Using SIESTA and PBE, we calculated the band gap, mean nearest-neighbour distance and lattice parameter c of 8 crystals of space group P2 that contain oxygen, and the table that follows lists them for each crystal.

| crystal | band gap (eV) | mean nearest-neighbour distance (Å) | c (Å) |
|---|---|---|---|
| ZnCuW2O8 | 0.0 | 1.89 | 4.9589 |
| CdCuW2O8 | 0.0 | 1.91 | 5.0393 |
| AlAuMo2O8 | 0.5 | 1.89 | 5.0661 |
| HfNbSi2O8 | 0.0 | 1.84 | 5.3233 |
| Y2TaNbO8 | 3.4 | 1.99 | 5.3387 |
| LaLuTa2O8 | 3.9 | 2.00 | 5.4010 |
| Na6BiSbO8 | 0.9 | 2.19 | 5.9330 |
| ZrHf2MoO8 | 0.0 | 2.05 | 5.9614 |

The lattice parameter c ranges from 4.9589 Å for ZnCuW2O8 up to 5.9614 Å for ZrHf2MoO8. There is a general tendency in the table for the mean nearest-neighbour distance to increase as the lattice parameter c increases. You can see an exception in HfNbSi2O8 and CdCuW2O8: HfNbSi2O8 has the larger lattice parameter c of the two, 5.3233 Å compared with 5.0393 Å, and still its mean nearest-neighbour distance (1.84 Å) is smaller than that of CdCuW2O8 (1.91 Å). Measured band gaps are usually larger than those calculated with PBE. Keep in mind that these calculations say nothing about whether every crystal here can be made, and some are known only on paper.